# Calculated Debye temperature and shear modulus for crystals of space group Amm2

Using the unnamed code with PBEsol, the Debye temperature and shear modulus of 17 crystals of space group Amm2 were calculated, and they are listed in the following table.

```
crystal      elastic Debye temperature (K)  shear modulus (GPa)
CoCu                                   416                71.15
Al2In2BiAs3                            243                26.34
GaIn3As3P                              266                30.08
MgZnCd2O4                              304                26.70
Ga4As3P                                354                45.57
Ba2TiPbO6                              410                65.59
Pd5PtSi3                               333                61.20
VWSi2Ge2                               569               151.31
TiNbGe2                                324                43.82
Cs2PtI3Cl                               99                 5.32
MgZnCd2Se4                             211                17.54
Cu2AuSn                                191                23.49
CoRh                                   454               108.88
Ti3Ag5                                 273                36.96
Ta2Si3Ge                               515               143.94
Ti2Pd3WGe3                             380                79.22
Th2Al5Pt                               250                33.71
```

The highest shear modulus belongs to VWSi2Ge2, at 151.31 GPa, while Cs2PtI3Cl has the lowest, at 5.32 GPa. Crystals with a higher Debye temperature mostly have a higher shear modulus as well. Compared with Th2Al5Pt, MgZnCd2O4 has a higher Debye temperature (304 K against 250 K) but a lower shear modulus (26.70 GPa against 33.71 GPa), which runs against the trend.